**Change in volume per atom and distance to the site's neighbours across a set of point defects in crystals that contain carbon**

In UPET, with PET-OMAD-S, the change in volume per atom and distance to the site's neighbours were calculated for 7 point defects in crystals that contain carbon, and the table reports the results.

```
crystal     crystal structure                                                              defect  change in volume (%)  mean distance to neighbours (Å)
Si6GeC5                  P31m                                           N-doped, cell of 36 atoms                 -0.41                             1.91
GaMo2C               P6_3/mmc                                                               25% N                 -0.89                             2.11
TaC                    I4/mmm  B-doped, −1.6% biaxial strain in the (001) plane, cell of 32 atoms                  0.22                             2.21
Ti2Ta2NbC5                R3m                                                            16.7% Hf                  0.75                             2.24
HfTi2CN2                 Immm                     25% Bi, −0.8% biaxial strain in the (100) plane                  6.98                             2.36
HfC                    I4/mmm                      6.25% P, +1% biaxial strain in the (001) plane                  1.20                             2.44
Zr6CN5                   C2/m                                                              20% As                 11.30                             2.56
```

Taken over the whole table, a larger distance to the site's neighbours is mostly found together with a larger change in volume per atom. The tendency does not hold for N-doped Si6GeC5 and GaMo2C with 25% N. Of the two, N-doped Si6GeC5 has the larger change in volume per atom (-0.41 % against -0.89 %), while its distance to the site's neighbours is smaller: 1.91 Å against 2.11 Å. The largest distance to the site's neighbours in the table belongs to Zr6CN5 with 20% As (2.56 Å), the smallest to N-doped Si6GeC5 (1.91 Å).